Crystals that contain zirconium: formation energies

The formation energies listed here for 11 crystals that contain zirconium are calculated values. We obtained them with MACE-MPA-0 in MACE. The mean atomic mass in the table is not a result of the calculations. It follows directly from the formula.

| crystal | formation energy (eV/atom) | mean atomic mass (u) |
|---|---|---|
| Zr3HfSe8 (C222) | -1.183 | 90.33 |
| Zr3HfS8 (Pmmm) | -1.280 | 59.05 |
| ZrHfO4 (P4/mmm) | -3.554 | 55.62 |
| ZrRuN2 (P-6m2) | -0.455 | 55.08 |
| ZrHf2GeO8 (Pmm2) | -3.034 | 54.07 |
| Ba2CaZr3O9 (Cmmm) | -3.326 | 48.83 |
| Zr3HfO8 (Pmmm) | -3.537 | 48.35 |
| ZrV2Si6 (C222) | -0.429 | 40.18 |
| ZrTiGe2O6 (I4mm) | -2.331 | 38.03 |
| ZrSiC2 (Pmm2) | 0.359 | 35.83 |
| Zr2Si3O10 (Imm2) | -3.043 | 28.45 |

Of the crystals listed, ZrSiC2 has the highest formation energy (0.359 eV/atom) and ZrHfO4 the lowest (-3.554 eV/atom). The formation energy and the mean atomic mass do not follow each other in any clear way here. ZrHf2GeO8 and Zr2Si3O10 have nearly the same formation energy (-3.034 eV/atom and -3.043 eV/atom) but clearly different mean atomic masses: 54.07 u and 28.45 u.